For this comparison I took 8 point defects in crystals that contain selenium and calculated their maximum gap near the Fermi level and change in volume per atom with PBE+D3(BJ), using VASP 6.6.1.

| crystal | crystal structure | defect | max. gap near the Fermi level (eV) | change in volume (%) |
|---|---|---|---|---|
| Sn4Se7S | P3m1 | Cl-doped, cell of 36 atoms | 0.329 | 0.5 |
| InBi3Se3S3 | Cm | Cl-doped, cell of 30 atoms | 0.345 | 0.8 |
| GaInSeS | R3m | Hg-doped, cell of 28 atoms | 0.453 | -1.3 |
| W3Se2S4 | P3m1 | Br-doped, cell of 36 atoms | 0.534 | 0.7 |
| WMoSe4 | P-6m2 | I-doped, cell of 24 atoms | 0.572 | 1.0 |
| In2SeS | P3m1 | Al-doped, cell of 32 atoms | 0.593 | -1.1 |
| W2Se3S | C2/m | 8.33% Cl | 0.697 | -1.1 |
| MgAl2Se2S2 | R-3m | Bi-doped, −2.4% biaxial strain in the (0001) plane, cell of 28 atoms | 1.423 | 2.7 |

The maximum gap near the Fermi level tells me little about the change in volume per atom here. The two do not seem to be related in any clear way. If I sort the table by maximum gap near the Fermi level, Bi-doped MgAl2Se2S2 comes out on top at 1.423 eV and Cl-doped Sn4Se7S at the bottom at 0.329 eV.